### Crystals of four elements: density and shear modulus

Listed below are 17 crystals of four elements together with their density and shear modulus, as calculated in UPET 0.3.1 at the PET-MAD-S 1.6 level.

| crystal | density (g/cm³) | shear modulus (GPa) |
|---|---|---|
| In2Ag2Te3S (C2) | 5.70 | 12.9 |
| In5Ag4AuSn2 (Cm) | 8.88 | 13.8 |
| In2BiSbTe4 (C2/m) | 6.70 | 15.5 |
| MgZn3Te2Se2 (P3m1) | 4.93 | 21.9 |
| LuCdCuAs2 (P3m1) | 7.73 | 25.0 |
| Mg2Zn2H5F3 (Cm) | 3.32 | 26.8 |
| GaIn5As3P3 (Cm) | 5.10 | 29.6 |
| Mg2CuAuF6 (Fm-3m) | 5.94 | 38.9 |
| SrPd2AsP (I4mm) | 7.18 | 39.2 |
| Be4HgSe4S (Imm2) | 5.18 | 42.3 |
| Ta2NbWSe8 (P2/m) | 7.94 | 56.4 |
| Nb2Ge2BiSb (P4mm) | 9.26 | 79.0 |
| Hf2V2Si3Ge (Pm) | 8.35 | 89.4 |
| LaYB4C4 (P4/m) | 4.81 | 94.0 |
| HfTi2VSi8 (Cm) | 5.33 | 99.0 |
| Zr2TiWSi8 (C222) | 5.90 | 104.4 |
| YSc2GaN4 (C2/m) | 5.36 | 113.3 |

We find no clear pattern linking the shear modulus to the density in this set. For the density, the extremes are Nb2Ge2BiSb (9.26 g/cm³) and Mg2Zn2H5F3 (3.32 g/cm³), the former being the highest and the latter the lowest. The 3 crystals that contain magnesium have a mean density of 4.73 g/cm³, the others a mean of 6.67 g/cm³.